### Formation energy and mean nearest-neighbour distance of crystals of space group C2/m

Each row of the table belongs to one of 13 crystals of space group C2/m and shows its formation energy and mean nearest-neighbour distance, as VASP calculates them with r2SCAN. Some of these crystals exist only on paper, and calculations like these cannot show whether all of them can be made.

<table>
<tr><th>crystal</th><th>formation energy (eV/atom)</th><th>mean nearest-neighbour distance (Å)</th></tr>
<tr><td>Hf2Ti3NbN6</td><td>-1.8417</td><td>2.168</td></tr>
<tr><td>Pb2SO5</td><td>-1.5710</td><td>1.789</td></tr>
<tr><td>GaInAu2O4</td><td>-1.2521</td><td>2.043</td></tr>
<tr><td>Hf6C5</td><td>-1.1270</td><td>2.238</td></tr>
<tr><td>Ti5Te8</td><td>-0.8536</td><td>2.748</td></tr>
<tr><td>Cd4TeSeS2</td><td>-0.5811</td><td>2.754</td></tr>
<tr><td>Sn2Pb3Se2S3</td><td>-0.5574</td><td>2.921</td></tr>
<tr><td>IrSe2</td><td>-0.3965</td><td>2.467</td></tr>
<tr><td>ZrPtSn2Te8</td><td>-0.3818</td><td>2.807</td></tr>
<tr><td>RuSe4</td><td>-0.1886</td><td>2.430</td></tr>
<tr><td>Co2NiPtGe8</td><td>-0.1296</td><td>2.430</td></tr>
<tr><td>Cu3SbTe4</td><td>0.0020</td><td>2.696</td></tr>
<tr><td>HgSn2C3N6</td><td>0.2301</td><td>1.464</td></tr>
</table>

The data give no clear link between the mean nearest-neighbour distance and the formation energy. If we average over the 3 crystals that contain tin, we obtain a formation energy of -0.2364 eV/atom. The remaining crystals give -0.7939 eV/atom. The lowest formation energy belongs to Hf2Ti3NbN6 (-1.8417 eV/atom), the highest formation energy to HgSn2C3N6 (0.2301 eV/atom).